**Comparing crystals that contain nickel by density of states near the Fermi level and formation energy**

The following table holds results for 14 crystals that contain nickel, namely their density of states near the Fermi level and formation energy. These were computed with PBEsol in GPAW. Unlike the other columns, the mean atomic mass needs no calculation, since it is fixed by the formula alone.

| crystal | DOS within 0.2 eV of the Fermi level (states/eV per atom) | mean atomic mass (u) | formation energy (eV/atom) |
|---|---|---|---|
| MnNi6Pd (P4/mmm) | 1.5 | 64.2 | −0.0089 |
| FeNi4 (C2/m) | 1.2 | 58.1 | −0.0297 |
| Al2Ni2CuRu (P-4m2) | 0.8 | 56.0 | 0.0307 |
| Ni4WMo (C2/m) | 0.7 | 85.8 | −0.1090 |
| In2Ni (CdI2 type) | 0.6 | 96.1 | 0.0537 |
| Ni3N (P6_322) | 0.6 | 47.5 | −0.0340 |
| YNi2 (cubic Laves) | 0.5 | 68.8 | −0.4451 |
| Al4Ni3 (C2/m) | 0.5 | 40.6 | −0.4044 |
| NbV2NiSi4 (Pmm2) | 0.5 | 45.7 | −0.3994 |
| InNiSn (P3m1) | 0.4 | 97.4 | −0.0365 |
| NiAu2PdSn4 (P-3m1) | 0.4 | 129.2 | −0.3444 |
| NiPdB2 (Pmn2_1) | 0.4 | 46.7 | −0.1449 |
| NiPd2IrGe4 (Pm) | 0.3 | 94.3 | −0.4287 |
| Co2NiSi6 (I4/mmm) | 0.2 | 38.3 | −0.5572 |

The density of states near the Fermi level ranges from 0.2 states/eV per atom for Co2NiSi6 to 1.5 states/eV per atom for MnNi6Pd. In this table, a higher formation energy mostly goes along with a higher density of states near the Fermi level. FeNi4 and In2Ni are one counterexample. The formation energy of In2Ni (0.0537 eV/atom) is higher than that of FeNi4 (−0.0297 eV/atom), but the density of states near the Fermi level of In2Ni (0.6 states/eV per atom) is lower than that of FeNi4 (1.2 states/eV per atom).